Each of the 11 crystals that contain bismuth in this table has its volume per atom and maximum atomic spin moment given, calculated with PBE+U in VASP 6.6.1.

```
crystal,structure,volume per atom (Å³),max. spin moment of an atom (μB)
Fe2Bi3O7,Cc,14.4,4.29
Ni3Bi2SbO9,C2/m,12.7,1.76
Li2V3BiO8,C2/c,12.7,1.86
Ni4B3BiO10,Cm,10.6,1.80
NaNi2BiO4,P4/nmm,15.0,1.74
MnBBiO4,Cmce,14.8,4.59
Li2Fe3BiO8,R-3m,11.8,4.30
NbCrBi3O9,P2_1,13.7,2.18
LiMn2BiO4,P4/nmm,14.8,4.52
VBi2O5,Cmc2_1,16.0,0.94
Eu3BiSb5,P2_1/m,31.1,6.73
```

Knowing the volume per atom of a crystal in this table tells us little about its maximum atomic spin moment. The maximum atomic spin moment ranges from 0.94 μB for VBi2O5 up to 6.73 μB for Eu3BiSb5. Averaged over the 3 crystals that contain nickel, the maximum atomic spin moment is 1.77 μB. Over the remaining ones it is 3.68 μB.